## Films with (100) faces that contain nitrogen: electron affinity and minimum direct gap

We run Quantum ESPRESSO with PBE on 7 films with (100) faces that contain nitrogen and report their calculated electron affinity and minimum direct gap in the table.

```
crystal,crystal structure,film,electron affinity (eV),minimum direct gap (eV)
GaInN2(100),Pmn2_1,5.1 Å,4.72,0.6
Mg2SiSnN4(100),I-4,4.7 Å,3.65,0.9
YSc4N5(100),C2/m,14.1 Å,3.50,0.3
Sc2Al3GaN6(100),C2/m,13.6 Å,2.92,0.8
Al2Ga3SbN6(100),–,"10 Å, Sb at the surface",2.89,2.3
LiSiNO(100),Pca2_1,5.2 Å,2.38,3.5
ScAlInN3(100),–,"10 Å, Sc at the surface",2.07,1.4
```

Of all entries, LiSiNO(100) has the largest minimum direct gap, at 3.5 eV, and YSc4N5(100) has the smallest, at 0.3 eV. A larger minimum direct gap tends to go with a smaller electron affinity in this set.

GaInN2(100) and YSc4N5(100) run against this tendency: GaInN2(100) has the larger minimum direct gap of the two (0.6 eV against 0.3 eV), yet its electron affinity, 4.72 eV, is larger than that of YSc4N5(100), 3.50 eV. Splitting the table, we find a mean minimum direct gap of 0.8 eV for the 3 crystals that contain scandium and of 1.8 eV for all others.